# Table of minimum direct gap, electron affinity and ionisation energy for films that contain oxygen

For 13 films that contain oxygen, the minimum direct gap, electron affinity and ionisation energy were computed with PBE using GPAW, and the results are given in the table. The geometries come from an earlier relaxation with PBEsol.

```json
[
  {"crystal": "CO2(0001)", "crystal structure": "P3_221", "film": "4.6 Å", "minimum direct gap (eV)": 5.65, "electron affinity (eV)": 3.326, "ionisation energy (eV)": 8.8},
  {"crystal": "AlHO2(001)", "crystal structure": "Pa-3", "film": "11.9 Å", "minimum direct gap (eV)": 4.33, "electron affinity (eV)": 2.648, "ionisation energy (eV)": 7.0},
  {"crystal": "Al2O3(11-20)", "crystal structure": "R-3", "film": "9.6 Å", "minimum direct gap (eV)": 3.77, "electron affinity (eV)": 3.530, "ionisation energy (eV)": 7.3},
  {"crystal": "TaAlO4(010)", "crystal structure": "Pbcn", "film": "11.3 Å", "minimum direct gap (eV)": 3.25, "electron affinity (eV)": 3.848, "ionisation energy (eV)": 7.1},
  {"crystal": "GaHO2(010)", "crystal structure": "Pnma", "film": "4.5 Å", "minimum direct gap (eV)": 2.89, "electron affinity (eV)": 5.574, "ionisation energy (eV)": 8.4},
  {"crystal": "ZrTiO4(100)", "crystal structure": "I-4m2", "film": "9.7 Å", "minimum direct gap (eV)": 2.57, "electron affinity (eV)": 4.144, "ionisation energy (eV)": 6.5},
  {"crystal": "Al3InO6(0001)", "crystal structure": "–", "film": "9 Å, In at the surface", "minimum direct gap (eV)": 1.96, "electron affinity (eV)": 2.484, "ionisation energy (eV)": 4.4},
  {"crystal": "ScAl3O6(0001)", "crystal structure": "–", "film": "9 Å, Sc at the surface", "minimum direct gap (eV)": 1.82, "electron affinity (eV)": 1.132, "ionisation energy (eV)": 2.8},
  {"crystal": "V2O5(010)", "crystal structure": "–", "film": "12 Å, O at the surface", "minimum direct gap (eV)": 1.59, "electron affinity (eV)": 5.424, "ionisation energy (eV)": 6.5},
  {"crystal": "MgSnO2(010)", "crystal structure": "P2_1/m", "film": "5.3 Å", "minimum direct gap (eV)": 1.53, "electron affinity (eV)": 2.926, "ionisation energy (eV)": 4.4},
  {"crystal": "Zn3CdO4(010)", "crystal structure": "Cm", "film": "5.0 Å", "minimum direct gap (eV)": 1.34, "electron affinity (eV)": 4.583, "ionisation energy (eV)": 5.9},
  {"crystal": "Hf2SeO3(100)", "crystal structure": "–", "film": "10 Å, Se at the surface", "minimum direct gap (eV)": 0.77, "electron affinity (eV)": 4.799, "ionisation energy (eV)": 5.6},
  {"crystal": "Sb2O3(001)", "crystal structure": "Pccn", "film": "5.4 Å", "minimum direct gap (eV)": 0.55, "electron affinity (eV)": 5.146, "ionisation energy (eV)": 5.7}
]
```

Values of the minimum direct gap extend from 5.65 eV in the case of CO2(0001) to 0.55 eV in the case of Sb2O3(001). As a rule, though with some exceptions, the ionisation energy is higher for crystals whose minimum direct gap is larger. Compared with Sb2O3(001), ScAl3O6(0001) has a larger minimum direct gap (1.82 eV versus 0.55 eV) but a lower ionisation energy (2.8 eV versus 5.7 eV), contrary to the general pattern. Al3InO6(0001) likewise departs from the trend. Its minimum direct gap (1.96 eV) is larger than that of Zn3CdO4(010) (1.34 eV), while its ionisation energy, at 4.4 eV, is lower than the 5.9 eV of Zn3CdO4(010).